# Crystals that contain gallium: density and mean nearest-neighbour distance

Below are 12 crystals that contain gallium with their density and mean nearest-neighbour distance. We computed them with r2SCAN, using VASP. Unlike the other columns, the mean atomic mass follows directly from the formula.

```
crystal,structure,density (g/cm³),mean atomic mass (u),mean nearest-neighbour distance (Å)
GaPbBO4,Pnma,6.8,50.25,1.67
GaInCdO4,R3m,6.7,51.56,2.04
Li2AlGaSe4,I-4,3.8,53.31,2.43
LiGa3,Cu3Au type,5.6,54.03,2.83
Ga2BAs3,P3m1,5.3,62.50,2.26
Al3GaIn2Sb2As4,C2,4.8,76.96,2.54
Ga2In2As3P,Pmm2,5.2,78.10,2.48
GaInAs2,Cm,5.4,83.60,2.51
AlGa2Sb3,C2/m,6.4,88.62,2.85
Ga8Sb7P,P3m1,5.4,90.07,2.56
GaIn5As6,Pmm2,5.5,91.11,2.58
Ga6InSb7,R3m,5.5,98.96,2.66
```

The largest mean nearest-neighbour distance is found for AlGa2Sb3 (2.85 Å), the smallest mean nearest-neighbour distance for GaPbBO4 (1.67 Å). In most cases, the crystal with the higher mean atomic mass also has the larger mean nearest-neighbour distance. Compare GaInAs2 and LiGa3. GaInAs2 has a higher mean atomic mass (83.60 u, against 54.03 u for LiGa3), but a smaller mean nearest-neighbour distance (2.51 Å, against 2.83 Å).